# Table of heat capacity at 300 K and density for crystals that contain silver

Here we collect calculated heat capacity at 300 K and density for 10 crystals that contain silver. The calculations used PET-OMAD-S and were run in UPET. The mean atomic mass in the table is not a result of the calculations. It follows directly from the formula.

```
crystal      structure  isobaric heat capacity at 300 K (J/(K·mol of atoms))  density (g/cm³)  mean atomic mass (u)
Mg2AgRh        Heusler                                                  23.9            6.793                  64.8
ScAlAg2        Heusler                                                  24.4            6.932                  71.9
Mg4Ni3AgSb4      P-43m                                                  24.0            6.275                  72.4
LiAg2Ge        Heusler                                                  24.7            7.865                  73.8
Mg2Ag2BiSb       P-4m2                                                  24.9            7.025                  99.2
Mg4AgAu3         Im-3m                                                  24.6            9.547                  99.5
AgRu3           P4/mmm                                                  24.2           12.060                 102.8
YInAg2         Heusler                                                  25.2            8.568                 104.9
Zn2AgAu        Heusler                                                  25.6           11.931                 108.9
LaAgPb2         P4/nmm                                                  25.7           10.274                 165.3
```

The mean atomic mass and the heat capacity at 300 K tend to go together in this table: a higher mean atomic mass usually comes with a higher heat capacity at 300 K. Compare AgRu3 with LiAg2Ge. Although AgRu3 has the higher mean atomic mass (102.8 u versus 73.8 u), its heat capacity at 300 K of 24.2 J/(K·mol of atoms) is lower than the 24.7 J/(K·mol of atoms) of LiAg2Ge. The 4 crystals that contain magnesium have a mean heat capacity at 300 K of 24.4 J/(K·mol of atoms), compared with 25.0 J/(K·mol of atoms) for the others. Looking at the heat capacity at 300 K column, the largest value is 25.7 J/(K·mol of atoms) for LaAgPb2 and the smallest is 23.9 J/(K·mol of atoms) for Mg2AgRh.